# Formation energy, density and volume per atom for a set of crystals that contain selenium: calculated values

For 6 crystals that contain selenium, the formation energy, density and volume per atom were calculated with PBEsol using SIESTA 5.4.2. The results are collected in the following table. The mean atomic mass listed in the table is not a result of the calculations but follows directly from the chemical formula.

```
crystal     structure  formation energy (eV/atom)  density (g/cm³)  mean atomic mass (u)  volume per atom (Å³)
WSeO6          P6/mmm                     −1.0968              5.2                    45                  14.4
CuSe        NiAs type                     −0.0136              7.0                    71                  17.0
TaNbAl2Se8       C2/m                     −0.6806              6.1                    80                  21.9
Mg6Te4SeS          Cm                     −1.0144              4.5                    64                  23.8
Sn2SeS           Pmmn                     −0.5187              5.7                    87                  25.5
CdHgSeS          P3m1                     −0.4282              6.5                   106                  26.9
```

In general, the density is higher where the formation energy is higher, with some exceptions. Not every pair follows the trend, however. Mg6Te4SeS has a higher formation energy than WSeO6, with −1.0144 eV/atom compared with −1.0968 eV/atom, but its density of 4.5 g/cm³ is lower than the 5.2 g/cm³ of WSeO6.